For 10 crystals of space group Cm, Young's modulus and formation energy were calculated with SevenNet-0 using SevenNet. The results are tabulated below.

```
crystal        Young's modulus (GPa)  formation energy (eV/atom)
Cd3Pb3Te3SeS2                   39.3                      -0.443
Cu3Ag6Pd3Sn4                    47.4                      -0.135
TiTaNbAl9                       73.8                      -0.380
AlGa7SbP7                       77.1                      -0.392
In6PN5                          88.1                       0.106
Zn3Be3Se2S4                     90.0                      -0.847
TaAg2Pt2                       125.5                      -0.237
ZnIn4GeN6                      141.0                      -0.012
AlGa9In2N12                    210.1                      -0.468
W3Mo2C5                        367.0                      -0.089
```

The formation energy ranges from -0.847 eV/atom for Zn3Be3Se2S4 to 0.106 eV/atom for In6PN5. The formation energy varies without clear regard to the Young's modulus. The 3 crystals that contain indium have a mean formation energy of -0.125 eV/atom, the others one of -0.360 eV/atom.